# Crystals of four elements: effective hole mass and band gap

Using PBEsol in CP2K 2026.2, the effective hole mass and band gap were calculated for 14 crystals of four elements, and the results are tabulated below. Mean atomic masses are taken from the formulae, not from the calculations. Some of these crystals exist only on paper, and calculations like these do not show which of them can be made.

| crystal | hole mass (mₑ) | mean atomic mass (u) | band gap (eV) |
|---|---|---|---|
| YScTa2O8 (P2) | 2.6 | 52 | 4.2 |
| KYCd2Cl8 (Cm) | 3.9 | 53 | 3.0 |
| Y2TaNbO8 (P1) | 1.7 | 48 | 2.6 |
| TiSnPb2O6 (R3m) | 0.6 | 68 | 2.3 |
| HfSnPb2O6 (Pmm2) | 0.6 | 81 | 2.2 |
| Si2GeSnO8 (Imm2) | 1.4 | 31 | 2.1 |
| Ce2CdHgO6 (R32) | 2.5 | 69 | 2.1 |
| BaSr2Ti3O9 (P-3m1) | 1.1 | 40 | 1.7 |
| ZnAlInO4 (R3m) | 2.2 | 39 | 1.7 |
| Hf2SiGeO8 (C2/m) | 1.7 | 49 | 1.5 |
| Ti2GePbO6 (P4mm) | 0.6 | 47 | 1.4 |
| BiSbP2O10 (P-1) | 2.9 | 39 | 1.2 |
| Cs4TaGaCl12 (R-3m) | 2.8 | 67 | 1.1 |
| SrMnSeO6 (P312) | 3.0 | 35 | 0.7 |

Crystals that contain lead (3 in the table) average 0.6 mₑ in effective hole mass, and the rest 2.3 mₑ. The data show no evident relation between the effective hole mass and the band gap.